# Calculated elastic constant C12 and Young's modulus of crystals of four elements

The elastic constant C12 and Young's modulus of 13 crystals of four elements were calculated with PBEsol. The program was VASP 6.6.1. The results are in the table. The mean atomic mass is not a calculated result. It follows from the formula.

| crystal | structure | C12 (GPa) | Young's modulus (GPa) | mean atomic mass (u) |
|---|---|---|---|---|
| Cs2AgBiCl6 | Fm-3m | 20.88 | 27 | 80 |
| SrTiAl2O6 | P4/mmm | 142.04 | 316 | 29 |
| Sr2NbAlO6 | Fm-3m | 112.00 | 280 | 39 |
| Sc2AlBN4 | P4/mmm | 23.91 | 362 | 23 |
| ZrHfSn2O8 | P-4m2 | 94.11 | 118 | 53 |
| Ca3BPO3 | P6_3/mmc | 45.65 | 114 | 26 |
| AlGa3SbAs3 | P3m1 | 46.06 | 85 | 73 |
| Na3CaBiSe4 | P-43m | 26.73 | 18 | 70 |
| AlNiRhRu | F-43m | 198.27 | 243 | 72 |
| Mg2ZnCdTe4 | P-4m2 | 22.64 | 38 | 92 |
| GaIn2As2P | I-4m2 | 27.50 | 83 | 80 |
| Ga2CuPS2 | I-4m2 | 37.69 | 107 | 50 |
| KLiMnS2 | I-4m2 | 13.17 | 38 | 33 |

The Young's modulus ranges from 18 GPa for Na3CaBiSe4 to 362 GPa for Sc2AlBN4. Sort the crystals by Young's modulus. The elastic constant C12 then mostly grows as well. So a higher Young's modulus tends to mean a higher elastic constant C12. Sc2AlBN4 has a higher Young's modulus than AlGa3SbAs3 (362 GPa against 85 GPa). Yet its elastic constant C12 is lower: 23.91 GPa against 46.06 GPa. Another exception is KLiMnS2 compared with Na3CaBiSe4. Its Young's modulus is higher: 38 GPa, while Na3CaBiSe4 has 18 GPa. Still, its elastic constant C12 of 13.17 GPa is lower than the 26.73 GPa of Na3CaBiSe4. Now group the crystals. Those that contain aluminium number 5. Their Young's modulus averages 257 GPa, against 68 GPa for the others.